### Results for films that contain iron: net spin moment per atom and surface energy

The 18 films that contain iron in the table below were calculated with PBEsol in Quantum ESPRESSO, and for each we give the net spin moment per atom and surface energy.

\begin{tabular}{lrrrr}
\hline
crystal & crystal structure & film & net moment per atom (μB) & surface energy (J/m²) \\
\hline
FeO(101) & P4\_2/mmc & 4.8 Å & 1.48 & 0.341 \\
AlFeF5(100) & Immm & 7.2 Å & 0.57 & 0.646 \\
InFe2Sb(100) & P2\_1 & 5.0 Å & 1.16 & 0.656 \\
GaFe2N(100) & P2\_1 & 12.2 Å & 0.53 & 0.883 \\
KFe2As2(101) & I4/mmm & 3.6 Å & 0.87 & 0.995 \\
FeSb(10-10) & NiAs type & 13.7 Å & 0.75 & 1.359 \\
Li2FeCoO4(010) & C2/m & 4.2 Å & 0.71 & 1.627 \\
FePd3(111) & Cu3Au type & 4.4 Å & 1.04 & 1.758 \\
GaFe2Co3(110) & P4/mmm & 6.0 Å & 1.58 & 2.308 \\
FeCoNi(100) & C2/m & 6.0 Å & 1.69 & 2.332 \\
ScTaFeRu(110) & P4mm & 6.6 Å & 0.18 & 2.541 \\
Fe2Ni(0001) & CdI2 type & 7.2 Å & 2.10 & 2.583 \\
Fe3Ni2(110) & C2/m & 3.8 Å & 2.00 & 2.763 \\
FeCo5(11-20) & P-6m2 & 7.4 Å & 1.88 & 2.809 \\
Fe2Co(001) & Fmmm & 17.8 Å & 2.32 & 2.840 \\
CrFe4(100) & C2/m & 5.7 Å & 1.83 & 3.099 \\
FeCo2(001) & I4/mmm & 21.3 Å & 1.95 & 3.107 \\
Mn2Fe3(100) & C2/m & 17.2 Å & 1.82 & 3.327 \\
\hline
\end{tabular}

On the whole, the surface energy rises with the net spin moment per atom. The trend does not hold for FeO(101) and ScTaFeRu(110). Although the net spin moment per atom of FeO(101) is larger (1.48 μB versus 0.18 μB), its surface energy (0.341 J/m²) is lower than that of ScTaFeRu(110) (2.541 J/m²). Of the crystals listed, 3 contain nickel. Their net spin moment per atom averages 1.93 μB, against 1.24 μB for the remaining ones.